Calculated minimum direct gap, electron affinity and ionisation energy of films that contain indium

Calculations with LDA, carried out in VASP, gave the minimum direct gap, electron affinity and ionisation energy of 13 films that contain indium shown in the table. All crystal structures had been relaxed with r2SCAN before these calculations.

<table>
<tr><th>crystal</th><th>crystal structure</th><th>film</th><th>minimum direct gap (eV)</th><th>electron affinity (eV)</th><th>ionisation energy (eV)</th></tr>
<tr><td>InAgS2(010)</td><td>Pna2_1</td><td>16.3 Å</td><td>0.82</td><td>5.152</td><td>6.0</td></tr>
<tr><td>ScIn2N3(100)</td><td>Cmc2_1</td><td>5.3 Å</td><td>0.97</td><td>4.723</td><td>5.4</td></tr>
<tr><td>In3AsP2(010)</td><td>Imm2</td><td>12.6 Å</td><td>0.69</td><td>4.529</td><td>5.2</td></tr>
<tr><td>Al3InBAs5(11-20)</td><td>R3m</td><td>7.9 Å</td><td>1.11</td><td>4.382</td><td>5.3</td></tr>
<tr><td>Al2Ga3InSb6(010)</td><td>Cm</td><td>19.7 Å</td><td>0.39</td><td>4.380</td><td>4.8</td></tr>
<tr><td>In2AsP(11-20)</td><td>R3m</td><td>8.5 Å</td><td>0.95</td><td>4.304</td><td>5.3</td></tr>
<tr><td>InCdSbS(11-20)</td><td>R3m</td><td>8.8 Å</td><td>1.06</td><td>4.264</td><td>5.3</td></tr>
<tr><td>Al2GaIn2As5(11-20)</td><td>R3m</td><td>8.3 Å</td><td>1.17</td><td>4.211</td><td>5.3</td></tr>
<tr><td>Al2In3As5(11-20)</td><td>R3m</td><td>8.4 Å</td><td>1.09</td><td>4.205</td><td>5.3</td></tr>
<tr><td>Al2GaIn2P5(11-20)</td><td>R3m</td><td>4.0 Å</td><td>2.06</td><td>3.939</td><td>5.9</td></tr>
<tr><td>InI(100)</td><td>Cmcm</td><td>9.5 Å</td><td>1.71</td><td>3.838</td><td>5.6</td></tr>
<tr><td>ScInO3(0001)</td><td>R-3</td><td>19.1 Å</td><td>2.85</td><td>3.619</td><td>6.5</td></tr>
<tr><td>YScInN3(010)</td><td>Imm2</td><td>4.7 Å</td><td>1.56</td><td>2.773</td><td>4.2</td></tr>
</table>

The minimum direct gap was largest for ScInO3(0001) (2.85 eV) and smallest for Al2Ga3InSb6(010) (0.39 eV). Crystals with a larger electron affinity generally had a smaller minimum direct gap, although the trend was not strict. Compared with Al2Ga3InSb6(010), ScIn2N3(100) had a larger electron affinity (4.723 eV against 4.380 eV) but a larger minimum direct gap (0.97 eV against 0.39 eV), contrary to the trend.